# A table of band gap and ionisation energy for films with (001) faces

The following table collects band gap and ionisation energy for 6 films with (001) faces. These are calculated values, obtained with r2SCAN using GPAW. Before these calculations, the structures had been relaxed with another method, PBEsol.

| crystal | crystal structure | film | band gap (eV) | ionisation energy (eV) |
|---|---|---|---|---|
| PbSe(001) | rock salt | 18.5 Å | 0.978 | 4.51 |
| PbTe(001) | rock salt | 9.6 Å | 0.974 | 4.56 |
| Cu2S(001) | – | 8 Å, Cu at the surface | 1.146 | 4.66 |
| Ge(001) | P4_32_12 | 7.0 Å, H-capped | 1.808 | 5.38 |
| CsI(001) | rock salt | 11.5 Å | 4.641 | 5.70 |
| BiVO4(001) | I4_1/a | 5.8 Å | 2.944 | 7.57 |

If we compare the ionisation energy with the band gap, we see a general tendency for a higher ionisation energy to come with a larger band gap. The tendency is not without exceptions. Compare PbTe(001) with PbSe(001): the ionisation energy of PbTe(001), 4.56 eV, is higher than the 4.51 eV of PbSe(001), and yet the band gap of PbTe(001), 0.974 eV, is smaller than that of PbSe(001), 0.978 eV.